The workflow computed mean nearest-neighbour distance, elastic constant C11, longitudinal speed of sound and elastic constant C13 for 6 crystals of space group P4/nmm that contain palladium. It used PET-OMat-S as the method and UPET as the program. The results are collected in the following table.

```json
[
  {"crystal": "CoPdGe", "mean nearest-neighbour distance (Å)": 2.397, "C11 (GPa)": 189.45, "longitudinal speed of sound (km/s)": 4.803, "C13 (GPa)": 140},
  {"crystal": "LaPdSb2", "mean nearest-neighbour distance (Å)": 2.998, "C11 (GPa)": 102.78, "longitudinal speed of sound (km/s)": 3.483, "C13 (GPa)": 47},
  {"crystal": "Ag2AuPdSn2", "mean nearest-neighbour distance (Å)": 2.802, "C11 (GPa)": 99.73, "longitudinal speed of sound (km/s)": 3.105, "C13 (GPa)": 66},
  {"crystal": "NiPd", "mean nearest-neighbour distance (Å)": 2.526, "C11 (GPa)": 265.18, "longitudinal speed of sound (km/s)": 5.032, "C13 (GPa)": 160},
  {"crystal": "CoNiPd4", "mean nearest-neighbour distance (Å)": 2.611, "C11 (GPa)": 258.60, "longitudinal speed of sound (km/s)": 4.786, "C13 (GPa)": 138},
  {"crystal": "EuPd2Ge2", "mean nearest-neighbour distance (Å)": 2.681, "C11 (GPa)": 118.18, "longitudinal speed of sound (km/s)": 3.748, "C13 (GPa)": 88}
]
```

The elastic constant C13 ranges from 47 GPa for LaPdSb2 to 160 GPa for NiPd. As a rule, the longitudinal speed of sound is higher in crystals whose elastic constant C13 is higher. Compare Ag2AuPdSn2 with LaPdSb2. The elastic constant C13 is 66 GPa for Ag2AuPdSn2 and 47 GPa for LaPdSb2, so it is higher for Ag2AuPdSn2. The longitudinal speed of sound is 3.105 km/s for Ag2AuPdSn2 and 3.483 km/s for LaPdSb2, which is lower for Ag2AuPdSn2.